**Tabulated band gaps of crystals that contain hafnium**

Calculations with r2SCAN, carried out in VASP 6.6.1, provide the band gaps of the 13 crystals that contain hafnium listed below. All crystal structures had been relaxed with PBEsol before the present calculations were made. Unlike the other columns, the mean atomic mass derives from the chemical formula alone.

<table>
<tr><th>crystal</th><th>mean atomic mass (u)</th><th>band gap (eV)</th></tr>
<tr><td>HfTaC2 (R-3m)</td><td>96</td><td>0.000</td></tr>
<tr><td>HfTiTa2O8 (I4/mmm)</td><td>60</td><td>0.000</td></tr>
<tr><td>Hf3Co3Si2Ge (P-6)</td><td>93</td><td>0.000</td></tr>
<tr><td>HfCoNiRu (F-43m)</td><td>99</td><td>0.000</td></tr>
<tr><td>HfTeO (P3m1)</td><td>107</td><td>0.000</td></tr>
<tr><td>Hf5NbC4 (P-3m1)</td><td>103</td><td>0.000</td></tr>
<tr><td>HfSiC2 (P6_3mc)</td><td>58</td><td>1.340</td></tr>
<tr><td>HfTi2Pb3O9 (Cmm2)</td><td>69</td><td>2.487</td></tr>
<tr><td>HfTiPb2O6 (P4mm)</td><td>74</td><td>2.865</td></tr>
<tr><td>ZrHfPb2O6 (Fm-3m)</td><td>78</td><td>2.897</td></tr>
<tr><td>Zr2HfSnO8 (I-4)</td><td>51</td><td>4.385</td></tr>
<tr><td>ZrHfO4 (P2_1)</td><td>56</td><td>4.612</td></tr>
<tr><td>ZrHf3O8 (I-42m)</td><td>63</td><td>4.998</td></tr>
</table>

- For the 4 crystals in the table that contain zirconium, the mean band gap amounts to 4.223 eV. The remaining crystals average 0.744 eV.
- As a rule, though not without exceptions, the crystals with the larger band gap are those with the lower mean atomic mass.
- This does not hold for ZrHfPb2O6 and HfTiTa2O8. The band gap is 2.897 eV for ZrHfPb2O6 and 0.000 eV for HfTiTa2O8, whereas the mean atomic mass is 78 u for ZrHfPb2O6 and 60 u for HfTiTa2O8, so that the mean atomic mass of ZrHfPb2O6 is higher.